Calculated volume per atom, bulk modulus, Young's modulus and lattice parameter c of crystals of space group P31m that contain phosphorus

Listed below are 7 crystals of space group P31m that contain phosphorus with their volume per atom, bulk modulus, Young's modulus and lattice parameter c. All values were calculated with PET-MAD-S 1.6 in UPET 0.3.1. These results say nothing about whether each crystal can be made, and some of the crystals exist only on paper.

```
crystal	volume per atom (Å³)	bulk modulus (GPa)	Young's modulus (GPa)	c (Å)
AlB5P5N	11.781	163.8	314	5.355
GaB5P6	12.877	152.1	295	5.468
GaIn2B3P3N3	13.146	144.9	191	5.548
Al2Ga3InP3N3	15.848	115.8	160	5.880
Al3Ga2InP6	21.231	78.0	113	6.425
Al3GaIn2P6	22.104	75.1	104	6.509
AlB2Sb3P6	20.325	43.2	74	7.322
```

The order of the crystals by lattice parameter c is exactly the reverse of their order by Young's modulus, for every crystal in the table.